Sheets that contain tellurium: layer spacing and energy above the bulk

What follows is a table of 12 sheets that contain tellurium, each given with its layer spacing and energy above the bulk. None of these figures was measured: they come from calculations with LDA, carried out in GPAW 26.7.0.

| crystal | form | layer spacing (Å) | energy above the bulk (J/m²) |
|---|---|---|---|
| Ga2TeSe | 3 layers | 7.987 | 0.15 |
| GaInTeSe | 3 layers | 8.156 | 0.16 |
| GaTe | 2 layers | 8.193 | 0.17 |
| Cr2SiGeTe6 | 2 layers | 6.599 | 0.20 |
| MoTeSe | 3 layers | 6.627 | 0.23 |
| WTeSe | 4 layers | 6.583 | 0.24 |
| TaTeS | 3 layers | 6.391 | 0.28 |
| BiSbTe3 | 2 layers | 9.936 | 0.32 |
| HfTe2 | 3 layers | 6.525 | 0.32 |
| WTeS | 2 layers | 6.568 | 0.36 |
| ZrTe2 | 2 layers | 6.504 | 0.37 |
| BiSbTe2S | 2 layers | 9.549 | 0.38 |

Among these crystals, BiSbTe2S has the highest energy above the bulk, at 0.38 J/m², and Ga2TeSe the lowest, at 0.15 J/m². No consistent connection between energy above the bulk and layer spacing can be read from these values.